For 11 point defects in crystals that contain germanium, the change in volume per atom and distance to the site's neighbours were calculated with PET-OMat-S in UPET and collected in the table below.

| crystal | crystal structure | defect | change in volume (%) | mean distance to neighbours (Å) |
|---|---|---|---|---|
| Si5GeN8 | I-4 | 6.25% S | 4.12 | 2.1335 |
| TiGeO4 | Cmmm | Sc-doped, cell of 24 atoms | 2.38 | 2.0766 |
| Si2GeN4 | Pm | 6.25% C | 1.24 | 1.8092 |
| CaGe2O5 | Pbam | Ga-doped, cell of 32 atoms | 1.01 | 1.9491 |
| SiGe2Sn | Pmm2 | 8.33% As | 0.73 | 2.5683 |
| ZnGeAs2 | I-42d | 25% Ag, +3% biaxial strain in the (001) plane | 0.53 | 2.5473 |
| Si4Ge7Sn | Cm | 25% P | 0.42 | 2.4377 |
| Si3Ge2 | Imm2 | Ga-doped, cell of 30 atoms | 0.19 | 2.4292 |
| Si9Ge5 | R3m | As-doped, cell of 42 atoms | 0.15 | 2.4762 |
| WMoSi2Ge2 | P4mm | 6.25% Ga | -0.01 | 2.6889 |
| SiGe5Sn2 | P3m1 | 5% Ga | -0.27 | 2.5525 |

The change in volume per atom ranged from -0.27 % for SiGe5Sn2 with 5% Ga to 4.12 % for Si5GeN8 with 6.25% S. In most pairs of crystals, the one with the larger distance to the site's neighbours had the smaller change in volume per atom. SiGe2Sn with 8.33% As and Ga-doped Si3Ge2 did not fit this. The distance to the site's neighbours of SiGe2Sn with 8.33% As was larger (2.5683 Å against 2.4292 Å), but its change in volume per atom, 0.73 %, was larger than the 0.19 % of Ga-doped Si3Ge2.